### Results for silicon vacancies: outward shift of the neighbours and maximum shift of a host atom

Scope: 9 silicon vacancies. Quantities: outward shift of the neighbours and maximum shift of a host atom. Method: r2SCAN, run in VASP.

| crystal | crystal structure | defect | mean outward shift of neighbours (Å) | max. shift of a host atom (Å) |
|---|---|---|---|---|
| Si2PbC3 | P3m1 | Si vacancy (site 1 of 4), cell of 35 atoms | -0.765 | 2.130 |
| Si13Sn | R3 | Si vacancy (site 1 of 5), cell of 41 atoms | -0.310 | 0.913 |
| Si5Sn3 | Cmm2 | Si vacancy (site 3 of 3), cell of 31 atoms | -0.176 | 0.461 |
| Mg2Si | antifluorite | Si vacancy, cell of 47 atoms | -0.030 | 0.030 |
| Si9Ge | R3m | Si vacancy (site 5 of 9), cell of 29 atoms | -0.158 | 0.264 |
| Si3Sn | R3m | Si vacancy (next to 3 Si and 1 Sn), cell of 27 atoms | -0.469 | 2.166 |
| Si7C | P-43m | Si vacancy (next to 1 C), cell of 31 atoms | 0.404 | 0.404 |
| Si2Ge | Pm | Si vacancy (site 1 of 8), cell of 23 atoms | -0.038 | 0.338 |
| SiGe | I-4m2 | Si vacancy (next to 2 Ge and 2 Si), cell of 29 atoms | -0.207 | 0.345 |

The extremes of outward shift of the neighbours are 0.404 Å for the Si vacancy in Si7C and -0.765 Å for the Si vacancy in Si2PbC3. Sorting by outward shift of the neighbours shows a tendency: a larger outward shift of the neighbours is usually paired with a smaller maximum shift of a host atom. Compare the Si vacancy in Si7C and the Si vacancy in Si9Ge. The outward shift of the neighbours is 0.404 Å for the Si vacancy in Si7C and -0.158 Å for the Si vacancy in Si9Ge, and the maximum shift of a host atom is 0.404 Å for the Si vacancy in Si7C and 0.264 Å for the Si vacancy in Si9Ge. The crystal with the larger outward shift of the neighbours thus has the larger maximum shift of a host atom, against the tendency.